# Calculated mean nearest-neighbour distance, formation energy and density of crystals that contain lithium

For 10 crystals that contain lithium, the mean nearest-neighbour distance, formation energy and density were determined by calculation. The method was PET-MAD-S 1.6 and the code was UPET. Values of the mean atomic mass are derived from the formula rather than from the calculations.

| crystal | structure | mean nearest-neighbour distance (Å) | formation energy (eV/atom) | density (g/cm³) | mean atomic mass (u) |
|---|---|---|---|---|---|
| KLi3H8N4 | I-4 | 1.3278 | -0.51 | 1.2 | 7.8 |
| LiInAg2 | Heusler | 2.8516 | -0.21 | 7.8 | 84.4 |
| Li3Pb | Fm-3m | 2.8829 | -0.40 | 5.1 | 57.0 |
| Li4La4Si5Ge | Cm | 2.7150 | -0.70 | 4.4 | 56.9 |
| LiAg3 | I4/mmm | 2.8558 | -0.11 | 8.3 | 82.6 |
| Li2GeSe2S | Cc | 2.3688 | -0.94 | 3.4 | 46.1 |
| Li3In | Fm-3m | 2.8775 | -0.28 | 3.1 | 33.9 |
| Li9BiSb2 | Immm | 2.8285 | -0.70 | 4.0 | 42.9 |
| Li6SiTe | Pmmm | 2.5079 | -0.43 | 1.6 | 24.7 |
| LiY6Al | P-6m2 | 3.3242 | -0.02 | 4.2 | 70.9 |

A larger mean nearest-neighbour distance is, for the most part, accompanied by a higher formation energy. Li3Pb and LiInAg2 run counter to this tendency. The mean nearest-neighbour distance of Li3Pb (2.8829 Å) exceeds that of LiInAg2 (2.8516 Å), whereas the formation energy of Li3Pb (-0.40 eV/atom) is lower than that of LiInAg2 (-0.21 eV/atom). LiY6Al shows the largest mean nearest-neighbour distance of the set (3.3242 Å). At the other end lies KLi3H8N4, with 1.3278 Å. For LiAg3 and Li9BiSb2, the mean nearest-neighbour distance differs only slightly (2.8558 Å versus 2.8285 Å), while the formation energy differs clearly (-0.11 eV/atom versus -0.70 eV/atom).